The following table contains calculated values of the distance to the site's neighbours and change in volume per atom for 16 point defects in crystals that contain tellurium. The calculations were carried out in VASP with HSE06.

```
crystal        crystal structure                      defect  mean distance to neighbours (Å)  change in volume (%)
Ga2Te5                      I4/m  Al-doped, cell of 56 atoms                            2.641                  0.08
PbTe                   rock salt  Sc-doped, cell of 32 atoms                            3.018                 -1.29
Cd4Te3S                     Pmm2  Br-doped, cell of 32 atoms                            2.964                  2.79
Ga2CuAgTe2Se2                 C2                      10% Zn                            2.548                 -0.56
Cu2HgSnTe4                 I-42m                      10% Pb                            3.086                  4.49
Cu2HgSiTe4                 I-42m  Ga-doped, cell of 40 atoms                            2.745                 -0.05
MgTe                         R3m  Se-doped, cell of 42 atoms                            2.617                 -1.19
InCuTe2                    I-42d                    12.5% Bi                            2.769                  0.65
ZnTe                 zinc blende                     3.7% Cl                            2.684                  0.17
GaCuTe2                    I-42d                      25% Ge                            2.754                  1.61
MgCu2GeTe4                 I-42m                      25% As                            2.436                 -6.43
Te                        P3_121                    5.56% Be                            2.437                 -8.21
Mg2AlAgTe4                 I-42m  As-doped, cell of 40 atoms                            2.562                 -1.56
CuAgHgGeTe4                  I-4  Ga-doped, cell of 40 atoms                            2.700                  0.40
BeTe                 zinc blende  Ge-doped, cell of 54 atoms                            2.389                 -0.60
AgInTe2                    P-4m2  Si-doped, cell of 32 atoms                            2.588                 -0.90
```

The largest change in volume per atom in the table is found for Cu2HgSnTe4 with 10% Pb (4.49 %), the smallest for Te with 5.56% Be (-8.21 %). A larger change in volume per atom tends to go with a larger distance to the site's neighbours in this table. This does not hold for Al-doped Ga2Te5 and Sc-doped PbTe. The change in volume per atom of Al-doped Ga2Te5 is larger (0.08 % against -1.29 %), but its distance to the site's neighbours is smaller (2.641 Å against 3.018 Å). The mean change in volume per atom is -3.06 % among the 3 crystals that contain magnesium and -0.11 % among those that do not.